The mean nearest-neighbour distance, density of states near the Fermi level and density shown here for 6 crystals of space group Cmmm are calculated values. GPAW 26.7.0 was used, with PBE+D3(BJ) as the method. The mean atomic mass is derived from the formula of each crystal rather than calculated.

| crystal | mean nearest-neighbour distance (Å) | mean atomic mass (u) | DOS within 0.2 eV of the Fermi level (states/eV per atom) | density (g/cm³) |
|---|---|---|---|---|
| Ni2Pt3Si3Ge2 | 2.42 | 93.2 | 0.41 | 10.6 |
| OsI2Br2 | 2.55 | 120.8 | 0.90 | 7.0 |
| OsI2Cl2 | 2.46 | 103.0 | 0.90 | 6.6 |
| TiSiN2F2 | 1.90 | 23.7 | 0.41 | 3.6 |
| AlCuH4 | 1.77 | 15.8 | 0.02 | 3.3 |
| VSbCl8 | 2.34 | 45.6 | 0.44 | 3.1 |

Crystals with a higher density of states near the Fermi level tend to have a larger mean nearest-neighbour distance as well. This does not hold for every pair. VSbCl8 has a higher density of states near the Fermi level than Ni2Pt3Si3Ge2 (0.44 states/eV per atom against 0.41 states/eV per atom), but a smaller mean nearest-neighbour distance (2.34 Å against 2.42 Å).